Crystals that contain scandium: band gaps

The table holds 9 crystals that contain scandium. It lists their band gaps. FLEUR MaX-R8.1 was used to compute these with WC. All structures had been relaxed with PBE before this step. Mean atomic mass is taken from the formula. It is not part of the computed results.

| crystal | structure | band gap (eV) | mean atomic mass (u) |
|---|---|---|---|
| ScZn2Ru | Heusler | 0.000 | 69.2 |
| ScAlAs2 | R-3m | 0.000 | 55.4 |
| YScIn2N4 | Pmm2 | 1.250 | 52.4 |
| Sc3GaN4 | P4/mmm | 0.211 | 32.6 |
| Sc2V2SiGe | P4mm | 0.000 | 48.8 |
| Sc2GaN3 | P-3m1 | 0.759 | 33.6 |
| ScAlIn2O6 | R3 | 2.463 | 39.8 |
| Sc2GaInO6 | P-3m1 | 1.914 | 37.0 |
| Cs2ScAgCl6 | Fm-3m | 3.218 | 63.1 |

In this table, the band gap and the mean atomic mass show no clear relation. Split the table by whether the crystals contain indium. The 3 that do have a mean band gap of 1.876 eV. The rest have 0.698 eV.